For 6 crystals of space group P6/mmm that contain oxygen, we calculated the formation energy and lattice parameter a with PBE, using Quantum ESPRESSO, and gathered the results in the table.

| crystal | formation energy (eV/atom) | a (Å) |
|---|---|---|
| CsW3O9 | -2.2064 | 7.486 |
| NaSb3O9 | -1.0384 | 7.505 |
| WO3 | -2.1098 | 7.456 |
| La2O3 | -3.1965 | 6.376 |
| NaW3O9 | -2.1298 | 7.453 |
| Cs2Zn3N2O | 0.0237 | 6.261 |

NaSb3O9 has the largest lattice parameter a in the table, at 7.505 Å, and Cs2Zn3N2O the smallest, at 6.261 Å. Sorting the crystals by formation energy does not bring any clear order to their lattice parameters a. Averaged over the 3 crystals that contain tungsten, the lattice parameter a is 7.465 Å. Averaged over all the others, it is 6.714 Å.